**Crystals with the cubic Laves structure: density, volume per atom, product of resistivity and mean free path and phonon-limited resistivity at 300 K**

We calculated the density, volume per atom, product of resistivity and mean free path and phonon-limited resistivity at 300 K of 14 crystals with the cubic Laves structure. The method was r2SCAN, and the program was the unnamed code.

```
crystal  density (g/cm³)  volume per atom (Å³)  resistivity × mean free path (×10⁻¹⁶ Ω m²)  resistivity from phonons at 300 K (μΩ cm)
TaBe2              9.589                 11.49                                      16.519                                         29
Cu2Pt             14.152                 12.60                                       9.726                                          5
Cu2Ag              9.602                 13.54                                       9.594                                          4
LiPt2             13.127                 16.74                                      12.522                                         15
YRh2               9.287                 17.56                                      16.537                                         25
YIr2              14.676                 17.85                                      25.106                                         74
ZrMo2              8.597                 18.23                                      12.056                                         13
ZrW2              13.724                 18.51                                      15.798                                         11
SrPt2             13.273                 19.93                                      12.445                                         27
LaPt2             14.677                 19.95                                      25.250                                         27
NaAu2             11.445                 20.16                                      15.311                                         11
YAl2               3.918                 20.18                                      17.689                                         29
LaAl2              4.763                 22.41                                      16.445                                         51
SrAl2              3.332                 23.52                                      13.351                                         17
```

There is a tendency for product of resistivity and mean free path and phonon-limited resistivity at 300 K to move in the same direction. Crystals with a larger product of resistivity and mean free path mostly show a higher phonon-limited resistivity at 300 K. ZrW2 and SrPt2 run against this trend. ZrW2 has the larger product of resistivity and mean free path (15.798 ×10⁻¹⁶ Ω m² against 12.445 ×10⁻¹⁶ Ω m²). Yet its phonon-limited resistivity at 300 K is lower, at 11 μΩ cm against 27 μΩ cm.

The tendency also fails for LaPt2 compared with LaAl2. The product of resistivity and mean free path is 25.250 ×10⁻¹⁶ Ω m² for LaPt2 and 16.445 ×10⁻¹⁶ Ω m² for LaAl2, so LaPt2 has the larger product of resistivity and mean free path. The phonon-limited resistivity at 300 K is 27 μΩ cm for LaPt2 and 51 μΩ cm for LaAl2, so that of LaPt2 is lower. The phonon-limited resistivity at 300 K of YIr2 is the highest in this set, at 74 μΩ cm. At the other end, Cu2Ag has a phonon-limited resistivity at 300 K of 4 μΩ cm.